### Crystals that contain niobium, with minimum direct gap, shear modulus and elastic constant C33

Listed: minimum direct gap, shear modulus and elastic constant C33 of 10 crystals that contain niobium, computed with PBE in VASP 6.6.1. The mean atomic mass is not a calculated result. It follows from the formula.

```
crystal             minimum direct gap (eV)  shear modulus (GPa)  mean atomic mass (u)  C33 (GPa)
Cs3NbO8 (I-42m)                        3.01                   10                    52         31
Mg4NbAlO8 (I-4)                        3.55                   34                    25        135
Li2NbAsO6 (R3)                         2.87                   37                    28        112
Li2NbPO6 (R3)                          3.27                   43                    23        116
Li2TaNbO6 (P4mm)                       2.66                   62                    38        131
Nb2MnCoSb2 (R3m)                       0.30                   77                    91        254
YNbSi2O8 (I-4m2)                       2.71                   90                    30        442
LuNbSi2O8 (I-4m2)                      2.79                   95                    38        447
Ca2NbAlO6 (P4/mmm)                     1.72                   99                    30        285
ScNbSi2O8 (I-4m2)                      3.02                  100                    27        447
```

Averaged over the 3 crystals that contain silicon, the elastic constant C33 is 445 GPa. Over the remaining crystals it is 152 GPa. Where the shear modulus is higher, the elastic constant C33 is usually higher as well. The trend is not followed by Li2NbPO6 and Mg4NbAlO8. The shear modulus of Li2NbPO6 is higher (43 GPa, against 34 GPa for Mg4NbAlO8), while the elastic constant C33 of Li2NbPO6, at 116 GPa, is lower than the 135 GPa of Mg4NbAlO8.